We look at 10 crystals that contain sulfur. The table gives their band gap, volume per atom and density. The values were calculated in GPAW 26.7.0 with PBEsol+D3(BJ). The mean atomic mass was worked out from the formula. It is not a result of the calculations.

```
crystal	structure	band gap (eV)	volume per atom (Å³)	mean atomic mass (u)	density (g/cm³)
BeS	zinc blende	2.86	13.9	21	2.452
MgS	zinc blende	3.46	21.9	28	2.135
CuS	zinc blende	0.00	16.5	48	4.808
GaS	R-3m	1.29	20.7	51	4.088
Zn4SeS3	P-43m	1.90	19.4	55	4.669
Cu2ZnSnS4	Ama2	0.00	19.0	55	4.811
MgHgS2	P-4m2	1.19	23.3	72	5.155
ZnPbS2	R-3m	0.00	19.6	84	7.137
CdPbS2	R-3m	0.61	21.7	96	7.346
HgPbS2	R-3m	0.00	22.1	118	8.874
```

Consider ZnPbS2 0.00 eV, CdPbS2 0.61 eV, HgPbS2 0.00 eV. Only one element is replaced, each time by the next one down the group. The band gap neither rises nor falls all the way. There is a trend. A larger band gap tends to go with a lower density.

Not every pair follows the trend. Take CdPbS2 and CuS, with a band gap of 0.61 eV and 0.00 eV. The density values are 7.346 g/cm³ and 4.808 g/cm³. So the density of CdPbS2 is higher, against the trend. On average, the band gap is 0.20 eV for the crystals that contain lead, of which there are 3. It is 1.53 eV for the rest.